The table lists minimum optical phonon frequency, lattice parameter c, elastic constant C11 and maximum zone-centre phonon frequency without LO shift for 9 crystals of space group R3c, calculated with SevenNet-0+D3(BJ) in SevenNet 0.13.0.

<table>
<tr><th>crystal</th><th>min. optical phonon at Γ (cm⁻¹)</th><th>c (Å)</th><th>C11 (GPa)</th><th>max. phonon at Γ, no LO shift (cm⁻¹)</th></tr>
<tr><td>LiNbO3</td><td>135</td><td>13.9991</td><td>171</td><td>847.4</td></tr>
<tr><td>MgTiO3</td><td>222</td><td>13.7894</td><td>283</td><td>765.5</td></tr>
<tr><td>ZrCdO3</td><td>87</td><td>14.6251</td><td>266</td><td>725.8</td></tr>
<tr><td>ScAlO3</td><td>234</td><td>13.2244</td><td>365</td><td>715.9</td></tr>
<tr><td>AlInO3</td><td>140</td><td>13.3722</td><td>343</td><td>669.8</td></tr>
<tr><td>NaNbS3</td><td>71</td><td>17.2832</td><td>68</td><td>467.1</td></tr>
<tr><td>NaTaS3</td><td>62</td><td>16.9976</td><td>68</td><td>461.1</td></tr>
<tr><td>NaVS3</td><td>75</td><td>16.4202</td><td>80</td><td>448.6</td></tr>
<tr><td>NaSbS3</td><td>62</td><td>16.6721</td><td>68</td><td>303.8</td></tr>
</table>

In lattice parameter c, the table spans from ScAlO3, at 13.2244 Å, up to NaNbS3, at 17.2832 Å. Crystals with a larger lattice parameter c tend to have a lower elastic constant C11, though not in every case.

A departure from this pattern is seen for ZrCdO3 and LiNbO3. Their lattice parameters c are 14.6251 Å and 13.9991 Å, so ZrCdO3 has the larger lattice parameter c, but the elastic constants C11 are 266 GPa and 171 GPa, so the elastic constant C11 of ZrCdO3 is higher. Within the series NaVS3 16.4202 Å, NaNbS3 17.2832 Å, NaTaS3 16.9976 Å, where one element is replaced by the next one down its group, the lattice parameter c follows no steady direction. The 4 crystals that contain sulfur have a mean lattice parameter c of 16.8433 Å, compared with 13.8020 Å for the others.